Values of work function and surface energy were computed with r2SCAN in VASP for 8 films that contain zirconium. They are listed below.

| crystal | crystal structure | film | work function (eV) | surface energy (J/m²) |
|---|---|---|---|---|
| ZrTi2N3(10-10) | P-3m1 | 8.0 Å | 4.024 | 2.7 |
| ZrTiNbN3(110) | I4mm | 8.8 Å | 2.589 | 1.4 |
| Zr3O2(10-11) | R-3c | 9.2 Å | 2.916 | 1.8 |
| Zr2S(11-20) | CdI2 type | 10.6 Å | 3.273 | 1.8 |
| ZrHf4N5(010) | Immm | 6.8 Å | 2.103 | 1.6 |
| ZrHfSn(10-10) | P-62m | 20.0 Å | 3.856 | 1.9 |
| Zr2Rh(101) | I4/mcm | 10.5 Å | 3.716 | 1.8 |
| ZrHfN2(11-20) | P-6m2 | 4.7 Å | 3.771 | 2.6 |

For most crystals in the table, a larger work function corresponds to a higher surface energy. One exception is ZrTiNbN3(110). Its work function is larger than that of ZrHf4N5(010) (2.589 eV against 2.103 eV), but its surface energy, 1.4 J/m², is lower than that of ZrHf4N5(010), 1.6 J/m². Zr2Rh(101) and ZrHfN2(11-20) differ little in work function (3.716 eV against 3.771 eV) but clearly in surface energy (1.8 J/m² against 2.6 J/m²).